The lattice parameter b and volume per atom of crystals of space group P2_1/m that contain nitrogen

The table summarizes PET-MAD-S 1.6+D3(BJ) results from UPET 0.3.1 for the lattice parameter b and volume per atom of 11 crystals of space group P2_1/m that contain nitrogen.

```
crystal,b (Å),volume per atom (Å³)
HfTiN2Cl2,3.37,18.0
GeSn2N4,3.30,15.1
Hf2GeN4,3.35,14.5
InB3P2N2,3.04,14.0
AlB3P2N2,2.97,13.1
HfSiGeN4,3.11,12.8
ZrSi2N4,3.06,12.3
HfSi2N4,3.04,12.2
Sc2InN3,3.21,11.6
Ge2SiN4,3.01,11.5
Si2GeN4,2.95,10.9
```

The lattice parameter b spans from 2.95 Å for Si2GeN4 up to 3.37 Å for HfTiN2Cl2. Looking down the table, the crystals with a larger lattice parameter b mostly show a larger volume per atom as well. Sc2InN3 does not fit this tendency: its lattice parameter b is larger than that of AlB3P2N2 (3.21 Å against 2.97 Å), yet its volume per atom is smaller (11.6 Å³ against 13.1 Å³). Splitting the table helps here: the 5 crystals that contain silicon average 3.03 Å in lattice parameter b, the remaining ones 3.21 Å. Calculations of this kind do not tell us whether all of these crystals can actually be made, and some of them exist only on paper.